Effective electron mass, formation energy and isotopically pure lattice thermal conductivity at 300 K of crystals of three elements: calculated values

This table gives calculated values of the effective electron mass, formation energy and isotopically pure lattice thermal conductivity at 300 K for 9 crystals of three elements. The calculations used r2SCAN and were carried out in the unnamed code.

```
crystal          structure  electron mass (mₑ)  formation energy (eV/atom)  lattice thermal conductivity at 300 K, single isotopes (W/(m K))
TiSnS4                 I-4                 0.7                      -0.851                                                                 2
ZnTlF3    cubic perovskite                 0.5                      -2.346                                                                 2
HfTi3O8               C222                 0.7                      -3.424                                                                 4
Sr6ZrO8              Fm-3m                 0.5                      -3.167                                                                 5
PtSnSe4               Imma                 0.4                      -0.451                                                                 9
Zn5Cd2S7               R3m                 0.2                      -0.921                                                                 9
ZnBeTe2             Pmc2_1                 0.3                      -0.497                                                                18
Ga2In5P7               R3m                 0.2                      -0.386                                                                30
Ga4In3P7               R3m                 0.1                      -0.421                                                                37
```

In general, the effective electron mass tends to be smaller where the isotopically pure lattice thermal conductivity at 300 K is higher. A counterexample is provided by HfTi3O8 and ZnTlF3. With an isotopically pure lattice thermal conductivity at 300 K of 4 W/(m K), HfTi3O8 exceeds the 2 W/(m K) of ZnTlF3 in this respect, yet its effective electron mass is larger: 0.7 mₑ, as opposed to 0.5 mₑ for ZnTlF3.